### A computational survey of substitution energy and distance to the site's neighbours in zinc-doped crystals

The table gives the substitution energy and distance to the site's neighbours of 11 zinc-doped crystals, all of which I computed at the SevenNet-0+D3(BJ) level using SevenNet 0.13.0.

| crystal | crystal structure | defect | substitution energy (eV) | mean distance to neighbours (Å) |
|---|---|---|---|---|
| Al3GaO6 | R3 | Zn-doped, cell of 40 atoms | 5.66 | 2.09 |
| CaMgSi2O6 | C2/c | Zn-doped, cell of 40 atoms | 3.25 | 2.11 |
| GaP | wurtzite | Zn-doped, cell of 36 atoms | 0.56 | 2.36 |
| Ga3InSe4 | P3m1 | Zn-doped, cell of 32 atoms | 0.55 | 2.47 |
| ScInCu2O4 | P-3m1 | Zn-doped, −1% biaxial strain in the (0001) plane, cell of 32 atoms | 0.75 | 2.12 |
| Ga4Se3S | P3m1 | Zn-doped, +2% biaxial strain in the (0001) plane, cell of 32 atoms | 0.59 | 2.46 |
| Al3Ga2InN6 | P3m1 | Zn-doped, cell of 36 atoms | 3.63 | 2.06 |
| CdCl2 | R-3m | Zn-doped, cell of 36 atoms | 0.11 | 2.49 |
| Al2CdS4 | I-4 | Zn-doped, cell of 35 atoms | 1.76 | 2.33 |
| In4TeSe2S | P3m1 | Zn-doped, cell of 32 atoms | 0.33 | 2.54 |
| GaAgSe2 | I-42d | Zn-doped, cell of 40 atoms | 0.33 | 2.44 |

I find the highest substitution energy for Zn-doped Al3GaO6 and the lowest for Zn-doped CdCl2, at 5.66 eV and 0.11 eV respectively. A higher substitution energy mostly goes along with a smaller distance to the site's neighbours in this set. An exception: Zn-doped Ga3InSe4 has a higher substitution energy than Zn-doped GaAgSe2 (0.55 eV against 0.33 eV), yet its distance to the site's neighbours of 2.47 Å is larger than the 2.44 Å of Zn-doped GaAgSe2. The 3 crystals that contain aluminium have a mean substitution energy of 3.68 eV, against 0.81 eV for the rest. I consider neutral defects only, with energies taken relative to the pure elements as the reservoirs for exchanged atoms.